**Mean nearest-neighbour distance, maximum zone-centre phonon frequency without LO shift and formation energy computed for crystals of space group P3m1**

Calculated values of mean nearest-neighbour distance, maximum zone-centre phonon frequency without LO shift and formation energy for 10 crystals of space group P3m1 follow. Method: PET-MAD-S 1.6+D3(BJ), program: UPET.

\begin{tabular}{lrrr}
\hline
crystal & mean nearest-neighbour distance (Å) & max. phonon at Γ, no LO shift (cm⁻¹) & formation energy (eV/atom) \\
\hline
Si3PbC4 & 1.913 & 879.7 & 0.31 \\
GaInP2 & 2.401 & 359.7 & -0.39 \\
Ca2Zn2SeS3 & 2.485 & 358.2 & -1.50 \\
Zr4SeS7 & 2.576 & 346.6 & -1.85 \\
Ga8Se7S & 2.436 & 329.1 & -0.70 \\
PTeI & 2.786 & 323.4 & -0.09 \\
Hf3Se2S4 & 2.569 & 321.4 & -1.78 \\
GaInAs2 & 2.493 & 247.2 & -0.37 \\
GaInSb2 & 2.690 & 208.9 & -0.18 \\
CuAuIBr & 2.679 & 174.4 & -0.18 \\
\hline
\end{tabular}

Where the mean nearest-neighbour distance is larger, the maximum zone-centre phonon frequency without LO shift is usually lower. Compare Zr4SeS7 with GaInAs2: mean nearest-neighbour distance 2.576 Å and 2.493 Å, maximum zone-centre phonon frequency without LO shift 346.6 cm⁻¹ and 247.2 cm⁻¹. Here the larger mean nearest-neighbour distance comes with the higher maximum zone-centre phonon frequency without LO shift.

Going down the group gives a maximum zone-centre phonon frequency without LO shift that drops at each step: GaInP2 359.7 cm⁻¹, GaInAs2 247.2 cm⁻¹, GaInSb2 208.9 cm⁻¹. Of all entries, Si3PbC4 reaches the highest maximum zone-centre phonon frequency without LO shift (879.7 cm⁻¹), while CuAuIBr has the lowest (174.4 cm⁻¹).